**Calculated mean nearest-neighbour distance and formation energy of crystals that contain aluminium**

Listed below are 20 crystals that contain aluminium with their mean nearest-neighbour distance and formation energy. All values were computed with PET-OMat-S using UPET 0.3.1.

```
crystal                mean nearest-neighbour distance (Å)  formation energy (eV/atom)
Ti3VAl6Ni2 (P2/m)                                     2.57                     -0.4335
ZrHfAlCu (F-43m)                                      2.88                      0.1901
Al3GaP4 (Cc)                                          2.38                     -0.5757
LuAl3 (P6_3/mmc)                                      2.84                     -0.3633
La2TiAlSe6 (Fm-3m)                                    2.67                     -1.2043
Al3Ni2Pt (Cmmm)                                       2.52                     -0.7393
YAlInN3 (Amm2)                                        2.16                     -0.6858
InAlSb2 (F-43m)                                       2.75                     -0.1115
Al2In3As5 (I-4m2)                                     2.58                     -0.3149
LiMgAl (half-Heusler)                                 2.72                      0.2252
Al5Cu3Ir (Imm2)                                       2.48                     -0.2362
AlGa (Pm)                                             2.87                      0.0382
Sc2AlN3 (Immm)                                        2.14                     -1.6402
Al4CoNi2Ag (P4/mmm)                                   2.53                     -0.4376
Sc2AlN3 (C2/c)                                        2.14                     -1.6363
Al3Cu (R-3m)                                          2.63                     -0.0651
Ti2AlAg (P4/mmm)                                      2.81                     -0.1935
YAlN2 (P3m1)                                          2.01                     -1.2959
AlGa5As3P3 (Pmm2)                                     2.43                     -0.3928
Al6CoNiRu (P-3m1)                                     2.46                     -0.3493
```

The table shows a broad positive relation between mean nearest-neighbour distance and formation energy: a larger mean nearest-neighbour distance usually accompanies a higher formation energy. The trend does not hold for La2TiAlSe6 relative to Al6CoNiRu: mean nearest-neighbour distance 2.67 Å against 2.46 Å, formation energy -1.2043 eV/atom against -0.3493 eV/atom. The crystal with the larger mean nearest-neighbour distance thus has the lower formation energy. Another exception concerns LuAl3 and Al3Cu. Although LuAl3 has a larger mean nearest-neighbour distance than Al3Cu (2.84 Å against 2.63 Å), its formation energy is lower: -0.3633 eV/atom against -0.0651 eV/atom. Although YAlInN3 and Sc2AlN3 (C2/c) nearly agree in mean nearest-neighbour distance, at 2.16 Å and 2.14 Å, their values of formation energy are distinct: -0.6858 eV/atom and -1.6363 eV/atom. Of the crystals listed, LiMgAl has the highest formation energy (0.2252 eV/atom) and Sc2AlN3 (Immm) the lowest (-1.6402 eV/atom).